**Maximum gap near the Fermi level and maximum atomic spin moment of point defects in crystals that contain antimony**

For this part of the report, 10 point defects in crystals that contain antimony were calculated with PBEsol in VASP, and their maximum gap near the Fermi level and maximum atomic spin moment are given in the table.

```
crystal	crystal structure	defect	max. gap near the Fermi level (eV)	max. spin moment of an atom (μB)
CdSb2O6	P-31m	Mo-doped, cell of 27 atoms	1.8	0.59
BSbO4	I-4	Sb vacancy, cell of 23 atoms	1.1	0.92
K5CuSb2	R-3m	Ge-doped, +1.2% biaxial strain in the (0001) plane, cell of 32 atoms	0.3	0.18
K3Sb	Fm-3m	K vacancy (next to 8 K), cell of 31 atoms	0.8	0.04
Sb2Te2Se	–	Sb vacancy (next to 6 Te), sheet, cell of 34 atoms	0.8	0.06
Li3SbS3	R-3	Zn-doped, cell of 28 atoms	1.9	0.13
ScSbO4	I-4	6.25% F	1.7	0.23
K2TaSbO6	Fm-3m	far pair of N dopants, cell of 40 atoms	1.6	0.51
BSb	–	Si-doped, sheet, cell of 32 atoms	0.3	0.11
AlIn2Sb3	Cm	12.5% Ti	0.2	0.81
```

The maximum gap near the Fermi level and the maximum atomic spin moment did not appear to be related in any clear way. Of all the crystals in the table, Zn-doped Li3SbS3 had the largest maximum gap near the Fermi level (1.9 eV), and AlIn2Sb3 with 12.5% Ti had the smallest maximum gap near the Fermi level (0.2 eV). Splitting the table into the 4 crystals that contain oxygen and the rest gave a mean maximum gap near the Fermi level of 1.6 eV for the first group and 0.7 eV for the second.